The table lists the Young's modulus and longitudinal speed of sound of 13 crystals of space group P1, calculated with SevenNet-0 in SevenNet 0.13.0. Mean atomic masses come from the chemical formulas, not from the calculations.

```
crystal        Young's modulus (GPa)  mean atomic mass (u)  longitudinal speed of sound (km/s)
Si3GeN4O2                        192                    24                                8.30
Mg4Si2GeSnN8                     198                    29                                7.98
Al3GaIn2N6                       223                    39                                7.43
MgSiGeSnN4                       129                    37                                6.01
Al3GaIn2P2N4                     102                    42                                5.78
NaLi7HfO6                        105                    23                                5.71
ZrHf3O8                          223                    63                                5.65
Na6Li2HfO6                        86                    28                                5.32
Li4Mg2Sn2SeS7                     37                    39                                4.33
ZnCd2HgS4                         46                    77                                3.84
AlIn3Bi2P2                        33                   106                                3.14
AlGaInSb3                         36                    96                                3.05
Si2GeSn3Se12                      21                    80                                2.56
```

Crystals with a higher longitudinal speed of sound tend to have a higher Young's modulus as well. MgSiGeSnN4 runs against this trend: its longitudinal speed of sound is higher than that of ZrHf3O8 (6.01 km/s against 5.65 km/s), yet its Young's modulus, at 129 GPa, is lower than the 223 GPa of ZrHf3O8. Taken as a group, the 5 crystals that contain nitrogen have a mean Young's modulus of 169 GPa, while the others have one of 73 GPa.